## Table of band gap, electron affinity and ionisation energy for films that contain barium

Using GPAW with PBEsol, I obtained the band gap, electron affinity and ionisation energy of 10 films that contain barium, listed in the table below. Prior to these calculations, the crystal structures were relaxed with PBE.

| crystal | crystal structure | film | band gap (eV) | electron affinity (eV) | ionisation energy (eV) |
|---|---|---|---|---|---|
| BaF2(111) | fluorite | 7.2 Å | 6.083 | 1.15 | 7.235 |
| BaO(110) | rock salt | 9.9 Å | 1.446 | 1.25 | 2.693 |
| BaCl2(110) | fluorite | 15.5 Å | 4.755 | 1.42 | 6.178 |
| Ba2SnO4(001) | I4/mmm | 20.2 Å | 2.308 | 1.45 | 3.758 |
| Ba2TiO4(001) | I4/mmm | 20.2 Å | 1.794 | 1.47 | 3.267 |
| Ba2S3(110) | I4_1md | 8.6 Å | 2.096 | 2.08 | 4.177 |
| BaTe(110) | rock salt | 12.5 Å | 1.198 | 2.69 | 3.889 |
| Ba2PbO4(001) | I4/mmm | 20.1 Å | 1.210 | 2.85 | 4.061 |
| BaAg2S2(11-20) | P-3m1 | 8.8 Å | 0.989 | 3.13 | 4.120 |
| BaCd2Sb2(10-11) | P-3m1 | 3.7 Å | 0.664 | 3.39 | 4.059 |

As a rule, though with some exceptions, I find a smaller electron affinity for crystals whose band gap is larger. The tendency does not hold for Ba2SnO4(001) and BaO(110). The band gap of Ba2SnO4(001) is larger (2.308 eV, against 1.446 eV for BaO(110)). Its electron affinity is larger (1.45 eV, against 1.25 eV). Of the crystals in the table, BaCd2Sb2(10-11) has the largest electron affinity (3.39 eV) and BaF2(111) the smallest (1.15 eV).